This section treats 10 lithium interstitials. The table gives their maximum shift of a host atom and defect formation energy, each computed with PBE in CP2K 2026.2.

| crystal | crystal structure | defect | max. shift of a host atom (Å) | defect formation energy (eV) |
|---|---|---|---|---|
| Si3Ge7 | R3m | Li interstitial, cell of 31 atoms | 0.10 | 0.3 |
| Si5Sn3 | P-43m | Li interstitial, cell of 33 atoms | 0.04 | 0.3 |
| ZnSe | zinc blende | Li interstitial, cell of 33 atoms | 0.07 | 0.4 |
| ZrSO | P4/nmm | Li interstitial, cell of 25 atoms | 0.10 | 1.7 |
| Si2Ge3SnN8 | Imm2 | Li interstitial, cell of 29 atoms | 0.28 | 2.5 |
| Ge | diamond | Li interstitial, cell of 33 atoms | 0.09 | 0.2 |
| SiO2 | C2/c | Li interstitial, cell of 25 atoms | 0.17 | 2.5 |
| YHSe | P-6m2 | Li interstitial, cell of 25 atoms | 0.12 | 1.0 |
| Ge3N4 | I-43d | Li interstitial, cell of 29 atoms | 0.22 | 2.1 |
| SiGe3 | R-3m | Li interstitial, cell of 33 atoms | 0.10 | 0.3 |

- As a rule, though not without exception, the crystals with the higher defect formation energy also show the larger maximum shift of a host atom.
- The Li interstitial in Si5Sn3 and the Li interstitial in Ge depart from the trend. With a defect formation energy of 0.3 eV, the Li interstitial in Si5Sn3 exceeds the Li interstitial in Ge (0.2 eV), yet the maximum shift of a host atom of the Li interstitial in Si5Sn3, 0.04 Å, is smaller than that of the Li interstitial in Ge, 0.09 Å.
- Among these crystals, the Li interstitial in Si2Ge3SnN8 has the largest maximum shift of a host atom, 0.28 Å, and the Li interstitial in Si5Sn3 the smallest, 0.04 Å.

The defects are neutral, and their energies refer to atoms exchanged with the pure elements.